### Calculated band gaps for crystals of space group R3m

For 6 crystals of space group R3m, the band gaps were obtained from HSE06 calculations carried out in VASP 6.6.1, and the results are compiled below. Prior to these calculations, all structures were relaxed with PBEsol. The values of the mean atomic mass are derived from the composition alone and are not results of the calculations.

| crystal | band gap (eV) | mean atomic mass (u) |
|---|---|---|
| Hg2SeS | 0.000 | 128 |
| ScAgTe2 | 0.906 | 102 |
| Cd5Te2Se2S | 1.006 | 101 |
| Cd2SeS | 1.710 | 84 |
| Zn2SeS | 2.710 | 60 |
| Ca3SbPO8 | 5.098 | 31 |

Sorting by mean atomic mass yields precisely the reverse of the order obtained by sorting by band gap. With 5.098 eV, the band gap of Ca3SbPO8 is the largest in the set. The smallest band gap, 0.000 eV, is calculated for Hg2SeS.